## Computed band gap on the k-point mesh and formation energy across crystals of space group P-4m2

For 13 crystals of space group P-4m2, we calculated band gap on the k-point mesh and formation energy with PBE+U, using VASP 6.6.1. The results are given in the following table. Zero stands for any gap under 0.1 eV.

```
crystal      gap on the k-point mesh (eV)  formation energy (eV/atom)
CsRb3V2F12                           2.08                      -3.180
RbK3Cr2F12                           1.91                      -2.972
CsK3Cr2F12                           1.91                      -2.970
CsK3Mn2F12                           3.37                      -2.909
Li3V8ZnO16                           0.00                      -2.450
Cr8Fe3CoO16                          2.19                      -2.164
Mn8ZnCo3O16                          0.00                      -1.857
Mn3Co9O16                            1.65                      -1.523
Cr3CdNi8O16                          0.00                      -1.428
Ni9Cu3O16                            0.00                      -1.000
Eu2AuPd3Si4                          0.00                      -0.701
Eu2Ga7Ag                             0.00                      -0.421
Gd2In5Au3                            0.00                      -0.311
```

The formation energy and the band gap on the k-point mesh tend to move in opposite directions: a higher formation energy usually comes with a smaller band gap on the k-point mesh. An exception is found in Mn3Co9O16 and Li3V8ZnO16. The formation energy is -1.523 eV/atom for Mn3Co9O16 and -2.450 eV/atom for Li3V8ZnO16, so Mn3Co9O16 has the higher formation energy, while its band gap on the k-point mesh, 1.65 eV, is larger than that of Li3V8ZnO16, 0.00 eV. The 4 crystals that contain fluorine have a mean formation energy of -3.008 eV/atom, the others one of -1.317 eV/atom.